# Calculated density, bulk modulus and shear modulus for crystals that contain boron

Take 12 crystals that contain boron. Their density, bulk modulus and shear modulus were worked out with MACE-MPA-0 in MACE, and that is what the table shows. Keep in mind that the mean atomic mass is fixed by the formula and isn't calculated.

| crystal | mean atomic mass (u) | density (g/cm³) | bulk modulus (GPa) | shear modulus (GPa) |
|---|---|---|---|---|
| AlGa2BSb4 (Cm) | 83 | 5.15 | 56.00 | 24.91 |
| Al2GaBSb4 (Pmm2) | 78 | 4.82 | 57.48 | 23.80 |
| SrLi8MgB4O12 (P2/m) | 15 | 2.51 | 75.91 | 34.54 |
| InB3O6 (C2) | 24 | 3.24 | 86.46 | 17.49 |
| GaB3SbAs3 (Ima2) | 56 | 5.44 | 89.56 | 39.17 |
| InB2P3 (Imm2) | 38 | 4.15 | 100.58 | 44.72 |
| GaB6As (C2) | 26 | 4.03 | 113.89 | 32.95 |
| BaB6 (Pm-3m) | 29 | 4.37 | 167.43 | 122.19 |
| AlInB2O6 (R-3) | 26 | 4.57 | 181.98 | 98.88 |
| MnFeB2 (Pmc2_1) | 33 | 6.99 | 197.32 | 160.56 |
| FePdB (Cm) | 58 | 9.02 | 211.66 | 69.45 |
| Fe2CoNiB2 (Fmm2) | 42 | 7.80 | 228.90 | 120.91 |

Of all the crystals here, the shear modulus is highest for MnFeB2 (160.56 GPa) and lowest for InB3O6 (17.49 GPa). Looking across the table, a higher shear modulus tends to come with a higher bulk modulus. Compare BaB6 with FePdB. The shear modulus is higher for BaB6 (122.19 GPa against 69.45 GPa), but the bulk modulus of BaB6 is lower (167.43 GPa against 211.66 GPa). Another exception shows up when you put AlGa2BSb4 next to InB3O6. The shear modulus of AlGa2BSb4 is higher, 24.91 GPa to 17.49 GPa, while its bulk modulus is lower, 56.00 GPa to 86.46 GPa. If you split the table, the 3 crystals that contain iron come to a mean shear modulus of 116.97 GPa, and the rest to 48.74 GPa.